The table lists volume per atom, band gap and formation energy for 8 crystals that contain aluminium. We compute all values with LDA in CP2K 2026.2. Densities from LDA usually run slightly high, because the method gives volumes slightly smaller than measured.

| crystal | structure | volume per atom (Å³) | band gap (eV) | formation energy (eV/atom) |
|---|---|---|---|---|
| TiAl3 | Cu3Au type | 14.81 | 0.0 | -0.417 |
| Al4Ni3 | C2/m | 13.48 | 0.0 | -0.427 |
| AlGaIn2Sb4 | P-4m2 | 30.79 | 0.1 | -0.128 |
| Al2GaBSb4 | Pmm2 | 25.29 | 0.3 | 0.077 |
| AlGaIn2As2P2 | Pmm2 | 23.49 | 0.6 | -0.321 |
| AlBSbP | P3m1 | 18.86 | 0.7 | -0.091 |
| AlIn2AsP2 | Imm2 | 23.93 | 1.0 | -0.337 |
| Al3BN4 | P-43m | 8.96 | 3.3 | -1.523 |

We see a general tendency for a higher formation energy to go with a larger volume per atom. Compare AlBSbP with AlIn2AsP2: the formation energy of AlBSbP is higher (-0.091 eV/atom against -0.337 eV/atom), and still its volume per atom is smaller, at 18.86 Å³ against 23.93 Å³.